# A table of mean nearest-neighbour distance, density and density of states near the Fermi level for crystals that contain tin

This table shows the mean nearest-neighbour distance, density and density of states near the Fermi level of 12 crystals that contain tin. None of the values is measured: all were calculated in VASP with PBE.

```
crystal        structure  mean nearest-neighbour distance (Å)  density (g/cm³)  DOS within 0.2 eV of the Fermi level (states/eV per atom)
Ag2AuSn             Amm2                               2.9718           11.327                                                      0.285
In3Au4Sn            Pmm2                               2.8349           11.739                                                      0.315
InAgAu2Sn           P3m1                               2.8171           10.789                                                      0.337
CaCd2Ag4Sn          R-3m                               2.9463            7.773                                                      0.371
Ag2Sn       antifluorite                               2.8340            7.924                                                      0.407
Au2PdSn2Sb         P-4m2                               2.8501            9.940                                                      0.444
InPd5Sn              R3m                               2.6821           10.124                                                      0.508
Ni2CuSn             Amm2                               2.5771            9.239                                                      0.627
Zr2GeSn             P3m1                               2.8445            6.443                                                      0.746
K2Sn2CS             P3m1                               2.6940            3.851                                                      0.756
KSnAsCl2           P-6m2                               2.7976            3.019                                                      0.892
Mn2CdFe4Sn          R-3m                               2.6103            8.398                                                      1.285
```

Of all the crystals listed, Mn2CdFe4Sn has the highest density of states near the Fermi level, at 1.285 states/eV per atom. The lowest density of states near the Fermi level belongs to Ag2AuSn, at 0.285 states/eV per atom. There is a tendency in the table for the density to be lower where the density of states near the Fermi level is higher. We should not read too much into this tendency. For InPd5Sn the density of states near the Fermi level is 0.508 states/eV per atom and for CaCd2Ag4Sn it is 0.371 states/eV per atom, so InPd5Sn has the higher density of states near the Fermi level. Its density, however, is higher, at 10.124 g/cm³ against 7.773 g/cm³.